Using VASP at the r2SCAN level, we computed the maximum gap near the Fermi level, change in volume per atom and distance to the site's neighbours of 15 point defects in crystals that contain silicon. The table collects these results.

```
crystal    crystal structure                      defect  max. gap near the Fermi level (eV)  change in volume (%)  mean distance to neighbours (Å)
Si7Sn                  I-42m  Ga-doped, cell of 32 atoms                               0.583                  −1.4                             2.42
SiC                     P3m1                        5% N                               1.676                  −0.5                             1.92
SiGe5                   C2/m  Ga-doped, cell of 24 atoms                               0.301                   0.1                             2.43
Si5Ge                 Cmc2_1  Al-doped, cell of 36 atoms                               0.296                   0.3                             2.46
Si3N4                  I-43d                     3.12% O                               4.573                   0.4                             1.82
Si13Ge3                  R3m  Sb-doped, cell of 32 atoms                               0.395                   1.2                             2.57
SiGe4                  I-4m2                    12.5% Al                               0.207                   1.3                             2.50
Al2SiO5                 Pnma  Ge-doped, cell of 32 atoms                               5.423                   1.5                             1.74
FeSi                   P2_13  Ru-doped, cell of 32 atoms                               0.275                   1.6                             2.57
SiGe                    Imm2  Bi-doped, cell of 32 atoms                               0.246                   2.1                             2.64
SiO2                  P6_322  Sb-doped, cell of 36 atoms                               3.034                   2.5                             1.97
LaScSi2O7                 C2                     14.3% N                               2.472                   2.8                             1.71
SiCO4                 I4_1md   P-doped, cell of 24 atoms                               1.719                   3.6                             1.59
Mg4SiSnO8              F-43m                     6.25% P                               0.918                   6.0                             2.11
TiSiC2                   R3m                     12.5% P                               1.250                   7.4                             2.24
```

Crystals with a larger distance to the site's neighbours mostly have a smaller maximum gap near the Fermi level, although this is a tendency rather than a strict rule. The tendency does not hold for Si3N4 with 3.12% O and P-doped SiCO4. The distance to the site's neighbours of Si3N4 with 3.12% O is larger, 1.82 Å against 1.59 Å, but its maximum gap near the Fermi level, 4.573 eV, is larger than that of P-doped SiCO4, 1.719 eV. Sb-doped Si13Ge3 and Al-doped Si5Ge likewise do not follow the pattern, because Sb-doped Si13Ge3 combines the larger distance to the site's neighbours (2.57 Å versus 2.46 Å) with a maximum gap near the Fermi level that is larger (0.395 eV versus 0.296 eV). Of the crystals in the table, Bi-doped SiGe has the largest distance to the site's neighbours, 2.64 Å, and P-doped SiCO4 has the smallest, 1.59 Å.